## Computed density and volume per atom of selected crystals that contain aluminium

Listed here are the density and volume per atom of 11 crystals that contain aluminium, as obtained from MACE-MPA-0 calculations run in MACE. The mean atomic mass is given by the formula of each crystal and was not computed.

```
crystal       structure  density (g/cm³)  mean atomic mass (u)  volume per atom (Å³)
GaAl3N4          P6_3mc            3.925                  25.8                10.930
NbAl5            P6_322            3.977                  38.0                15.855
Al3Cu              C2/m            3.978                  36.1                15.077
Sc3Al2N5           C2/m            4.159                  25.9                10.335
BaZrAl2O6        P2_1/c            4.409                  37.9                14.257
AlGaIn2As2P2       Fmm2            4.475                  67.3                24.959
Al8CoCu2Pt         C222            5.527                  49.7                14.945
Al3InCu2           Fmm2            5.528                  53.8                16.163
La2YAlO6           C2/m            6.128                  49.0                13.269
La2AlBiO6          C2/m            7.234                  61.0                13.998
AlAg3              Pmmn            8.518                  87.6                17.087
```

Crystals with a higher mean atomic mass mostly have a larger volume per atom as well. Compare La2AlBiO6 with NbAl5. The mean atomic mass of La2AlBiO6 is higher (61.0 u against 38.0 u), while its volume per atom is smaller (13.998 Å³ against 15.855 Å³), contrary to the tendency. La2YAlO6 and Al3Cu form a further exception. Of the two, La2YAlO6 has the higher mean atomic mass, 49.0 u versus 36.1 u for Al3Cu. Its volume per atom, however, is smaller: 13.269 Å³ for La2YAlO6 and 15.077 Å³ for Al3Cu. The volume per atom ranges from 10.335 Å³ for Sc3Al2N5 to 24.959 Å³ for AlGaIn2As2P2.